# Table of band gap and net spin moment per atom for crystals that contain potassium

The band gap and net spin moment per atom of 13 crystals that contain potassium are given below. These values come from calculations with HSE06 in the unnamed code. The crystal structures were relaxed beforehand with PBEsol. The mean atomic mass is not a calculated result. It follows directly from the chemical formula.

| crystal | structure | band gap (eV) | net moment per atom (μB) | mean atomic mass (u) |
|---|---|---|---|---|
| K6MnCl8 | Fm-3m | 4.986 | 0.33 | 38.2 |
| K5NaMnCl8 | Immm | 4.969 | 0.33 | 37.1 |
| K2Na4MnCl8 | I4/mmm | 4.868 | 0.33 | 33.9 |
| K4Na2MnCl8 | I4/mmm | 4.828 | 0.33 | 36.1 |
| K2MnF4 | I4/mmm | 4.759 | 0.00 | 29.9 |
| KZr2FeO6 | Amm2 | 2.823 | 0.50 | 37.3 |
| KCrS2 | R-3m | 2.611 | 0.75 | 38.8 |
| KEuHfNbO6 | F-43m | 1.566 | 0.70 | 55.8 |
| KCrBiO3 | Imm2 | 0.000 | 0.58 | 58.0 |
| KEuHfWO6 | F-43m | 0.000 | 0.62 | 64.9 |
| K4MoPbCl12 | R-3m | 0.000 | 0.11 | 49.2 |
| KCrSbO3 | Imm2 | 0.000 | 0.58 | 43.5 |
| KEuHfCrO6 | F-43m | 0.000 | 0.80 | 51.8 |

Of all the crystals, KEuHfCrO6 has the largest net spin moment per atom, with 0.80 μB. At the other end stands K2MnF4, with 0.00 μB. A tendency appears when we sort by the net spin moment per atom. As the net spin moment per atom becomes larger, the mean atomic mass mostly becomes higher. KZr2FeO6 and K4MoPbCl12 run against this tendency. Although KZr2FeO6 has the larger net spin moment per atom (0.50 μB, compared with 0.11 μB for K4MoPbCl12), its mean atomic mass of 37.3 u is lower than the 49.2 u of K4MoPbCl12. We now average the net spin moment per atom over two groups. For the 3 crystals that contain europium, the mean is 0.71 μB. For all others it is 0.38 μB.